# Comparing crystals that contain caesium by formation energy and band gap

This step of the workflow collects the formation energy and band gap of 10 crystals that contain caesium, each calculated with PBEsol using CP2K 2026.2.

\begin{tabular}{lrrr}
\hline
crystal & structure & formation energy (eV/atom) & band gap (eV) \\
\hline
CsLuS2 & R-3m & -1.89 & 2.0 \\
CsLuSe2 & R-3m & -1.67 & 1.7 \\
CsNaI2 & P-3m1 & -1.53 & 3.3 \\
CsPTeH2O3 & Cm & -1.43 & 2.5 \\
CsSnI2Br & Pmmm & -1.21 & 1.3 \\
Cs2K3NaTeO2 & P-4m2 & -1.00 & 0.1 \\
Cs2K3AgTeO2 & P-4m2 & -0.97 & 1.1 \\
Cs4Si3S3 & Fmm2 & -0.54 & 0.0 \\
Cs3RbAu7Sn2 & R3m & -0.27 & 0.0 \\
CsTe2S6 & R-3m & 0.03 & 0.0 \\
\hline
\end{tabular}

In this table, a larger band gap mostly goes along with a lower formation energy. This does not hold for CsNaI2 and CsLuS2. Although CsNaI2 has the larger band gap of the two (3.3 eV against 2.0 eV), its formation energy is higher, at -1.53 eV/atom against -1.89 eV/atom.

CsPTeH2O3 and CsLuSe2 also depart from the tendency: the band gap is larger for CsPTeH2O3 (2.5 eV) than for CsLuSe2 (1.7 eV), whereas the formation energy is higher for CsPTeH2O3 (-1.43 eV/atom) than for CsLuSe2 (-1.67 eV/atom). The formation energy ranges from -1.89 eV/atom for CsLuS2 to 0.03 eV/atom for CsTe2S6.